Summary of change in volume per atom, distance to the site's neighbours and substitution energy in iron-doped crystals

The table lists change in volume per atom, distance to the site's neighbours and substitution energy for 17 iron-doped crystals, calculated with PET-OMat-S in UPET 0.3.1.

| crystal | crystal structure | defect | change in volume (%) | mean distance to neighbours (Å) | substitution energy (eV) |
|---|---|---|---|---|---|
| AlN | zinc blende | Fe-doped, cell of 54 atoms | 0.47 | 1.974 | 4.10 |
| Ta2WMo2C5 | P3m1 | Fe-doped, cell of 40 atoms | -1.10 | 2.174 | 1.95 |
| TiH2 | fluorite | Fe-doped, cell of 24 atoms | -3.80 | 1.805 | 1.75 |
| NaMnCl3 | R-3 | Fe-doped, cell of 30 atoms | -0.78 | 2.507 | 1.37 |
| Zr2Rh | I4/mcm | Fe-doped, cell of 24 atoms | -0.81 | 2.750 | 1.18 |
| ZnGeN2 | P3m1 | Fe-doped, cell of 36 atoms | -0.38 | 1.997 | 1.01 |
| Au5Sn | R32 | Fe-doped, cell of 24 atoms | -1.08 | 2.922 | 0.80 |
| MnS | R-3m | Fe-doped, cell of 28 atoms | -0.32 | 2.467 | 0.72 |
| ZnAl4Ni | I422 | Fe-doped, cell of 24 atoms | -0.08 | 2.532 | 0.53 |
| MnTe | NiAs type | Fe-doped, −3% biaxial strain in the (0001) plane, cell of 36 atoms | -0.56 | 2.759 | 0.47 |
| RuMo | WC type | Fe-doped, cell of 36 atoms | -0.55 | 2.721 | 0.43 |
| CrRh3 | Cu3Au type | Fe-doped, cell of 32 atoms | -0.46 | 2.675 | 0.37 |
| HfCo2 | cubic Laves | Fe-doped, cell of 24 atoms | 0.36 | 2.414 | 0.07 |
| CoPdSi4 | P4/mmm | Fe-doped, cell of 24 atoms | -2.68 | 2.361 | -0.11 |
| Mn3Al10 | P6_3/mmc | Fe-doped, cell of 26 atoms | -0.45 | 2.612 | -0.13 |
| OsB2 | Pmmn | Fe-doped, cell of 24 atoms | -2.10 | 2.145 | -0.17 |
| NiSi2 | fluorite | Fe-doped, cell of 24 atoms | -1.34 | 2.300 | -0.57 |

No clear link between the distance to the site's neighbours and the substitution energy appears here. Of all entries, Fe-doped Au5Sn has the largest distance to the site's neighbours, at 2.922 Å, and Fe-doped TiH2 the smallest, at 1.805 Å. Fe-doped AlN and Fe-doped ZnGeN2 have nearly the same distance to the site's neighbours (1.974 Å, 1.997 Å) but clearly different substitution energies (4.10 eV, 1.01 eV). Neutral defects only. Atoms are exchanged with the pure elements.